Here we look at 16 elemental crystals. The table shows their density and volume per atom. We calculated these values with HSE06, using VASP.

```
crystal        density (g/cm³)  volume per atom (Å³)
As (Cmce)                 5.55                 22.43
Os (hcp)                 22.76                 13.88
Na (hcp)                  1.01                 37.81
Te (P3_121)               5.89                 35.97
Al (hcp)                  2.69                 16.67
C (diamond)               3.58                  5.57
Pt (bcc)                 21.10                 15.35
Al (bcc)                  2.66                 16.83
Sb (bcc)                  7.94                 25.47
Bi (bcc)                 11.48                 30.23
Si (diamond)              2.32                 20.07
V (bcc)                   6.35                 13.33
Sb (P2_1/m)               6.83                 29.59
Si (P6_3/mmc)             2.32                 20.13
Si (Cmmm)                 3.11                 15.01
Au (bcc)                 18.49                 17.69
```

The volume per atom is largest for Na. Its value is 37.81 Å³. The volume per atom is smallest for C. Its value is 5.57 Å³. Sorting the crystals by volume per atom does not sort them by density. No clear link between the two appears here. Density equals mean atomic mass divided by volume per atom. The factor 1.6605 turns u per Å³ into g/cm³.